The 16 crystals that contain silver in the table below were treated with RPBE in GPAW 26.7.0, and their calculated Fermi velocity and density of states near the Fermi level are listed. Prior to these calculations, all structures were relaxed with PBEsol. Unlike the other columns, the mean atomic mass is obtained from the formula rather than from the calculations.

```
crystal,structure,mean Fermi velocity (×10⁵ m/s),mean atomic mass (u),DOS within 0.2 eV of the Fermi level (states/eV per atom)
AgO,P4_2/mmc,3.56,61.9,0.44
AlCu2Ag,F-43m,12.41,65.5,0.26
Ag2O,CdI2 type,3.81,77.2,0.63
YAgTeO,P3m1,2.88,85.1,0.27
InCu2Ag,F-43m,12.90,87.4,0.27
AlAg3,Cu3Au type,12.12,87.6,0.29
Cu2AgSn,F-43m,12.13,88.4,0.22
InAgTeO,P3m1,4.44,91.6,0.44
VAgTe2,R-3m,1.65,103.5,0.87
CoCuAgBi,P3m1,2.56,109.8,0.78
Cu2AgBi,F-43m,7.51,111.0,0.35
AgSbTe2,R-3m,6.89,121.2,0.27
CuAgPdBi,P3m1,7.59,121.7,0.38
InAgBi,Imm2,9.28,143.9,0.44
CuAgAuBi,P3m1,7.77,144.3,0.41
AgIrW2,Pmm2,3.94,166.9,0.65
```

Crystals with a higher Fermi velocity generally have a lower density of states near the Fermi level. The comparison of InAgBi with YAgTeO runs counter to this trend. Although InAgBi has the higher Fermi velocity of the two (9.28 ×10⁵ m/s against 2.88 ×10⁵ m/s), its density of states near the Fermi level is higher (0.44 states/eV per atom against 0.27 states/eV per atom). Values of the Fermi velocity range from 1.65 ×10⁵ m/s for VAgTe2 to 12.90 ×10⁵ m/s for InCu2Ag.